**Defect formation energy, outward shift of the neighbours and maximum shift of a host atom for a set of point defects in crystals that contain nitrogen**

Calculated with PET-OMat-S in UPET, the defect formation energy, outward shift of the neighbours and maximum shift of a host atom of 11 point defects in crystals that contain nitrogen are collected in the table below.

```
crystal      crystal structure                                                                 defect  defect formation energy (eV)  mean outward shift of neighbours (Å)  max. shift of a host atom (Å)
AlN                   wurtzite  N vacancy, −1.5% biaxial strain in the (0001) plane, cell of 35 atoms                          4.42                                −0.019                          0.031
ZrHfN2                I4_1/amd                                    Zr-on-Hf antisite, cell of 32 atoms                         −0.04                                 0.040                          0.043
Ti4C3N                    R-3m                              C vacancy (site 2 of 2), cell of 31 atoms                          0.96                                 0.077                          0.079
HfSi2N4                     Pm                              N vacancy (site 8 of 8), cell of 27 atoms                          4.43                                 0.033                          0.080
Hf2Ti2NbN5                Imm2                              N vacancy (site 5 of 5), cell of 49 atoms                          2.50                                 0.010                          0.082
ScCu2N2Cl                P-6m2                                           Cl vacancy, cell of 23 atoms                          1.16                                 0.152                          0.152
ScAlN2                    C2/m  Al vacancy, +1% biaxial strain in the (11-20) plane, cell of 35 atoms                          7.76                                 0.141                          0.155
Ba3LiN                P6_3/mmc                                            N vacancy, cell of 29 atoms                          1.67                                 0.224                          0.231
GaIn3N4                     Pm                              N vacancy (site 3 of 8), cell of 31 atoms                          1.82                                 0.048                          0.303
Al3InAs3N                   Cm                             Al vacancy (site 1 of 2), cell of 31 atoms                          3.56                                 0.322                          0.416
Sc2Al3In3N8               Cmm2                             Al vacancy (site 2 of 2), cell of 31 atoms                          8.75                                 0.477                          0.500
```

Outward shift of the neighbours ranges from −0.019 Å for the N vacancy in AlN up to 0.477 Å for the Al vacancy in Sc2Al3In3N8. Crystals with a larger outward shift of the neighbours mostly have a larger maximum shift of a host atom as well, though not in every case.

One exception: the Cl vacancy in ScCu2N2Cl has the larger outward shift of the neighbours (0.152 Å against 0.048 Å for the N vacancy in GaIn3N4), yet its maximum shift of a host atom (0.152 Å) is smaller than that of the N vacancy in GaIn3N4 (0.303 Å). Mean outward shift of the neighbours: 0.282 Å for the 3 crystals that contain indium, 0.082 Å for all others.

Energies are for neutral defects, with the pure elements as the source and sink of atoms.